Selected crystals of space group Pm-3m: calculated bulk modulus and longitudinal speed of sound

Listed below are 17 crystals of space group Pm-3m with their bulk modulus and longitudinal speed of sound. All values were computed with PBEsol using VASP 6.6.1.

```
crystal   bulk modulus (GPa)  longitudinal speed of sound (km/s)
Sr3CaTe4                  37                                3.72
Sc3ZnC                    99                                6.49
Cs3KCl4                   15                                2.84
LaB6                     181                                8.65
Ti3CoSi8                 107                                6.35
Ba4S3O                    50                                4.33
Sc3TlB                    82                                5.21
CsRb3Cl4                  16                                2.97
Ce3InO                    83                                4.29
Ti4C3N                   276                               10.37
Ba3PN                     43                                4.03
Al4P3N                   124                                8.41
Ba3PbTe4                  34                                3.13
Li4I3Br                   24                                3.27
Zn3CuO4                  192                                6.30
Ca3SbN                    62                                5.91
KLi3Br4                   23                                3.56
```

- No crystal in the table exceeds Ti4C3N in longitudinal speed of sound (10.37 km/s), and none falls below Cs3KCl4 (2.84 km/s).
- Crystals with a higher bulk modulus tend to have a higher longitudinal speed of sound.
- An exception is Ce3InO: its bulk modulus is higher than that of Ca3SbN (83 GPa against 62 GPa), yet its longitudinal speed of sound is lower (4.29 km/s against 5.91 km/s).
- For the 4 members that contain nitrogen, the mean longitudinal speed of sound is 7.18 km/s. For all other members it is 4.70 km/s.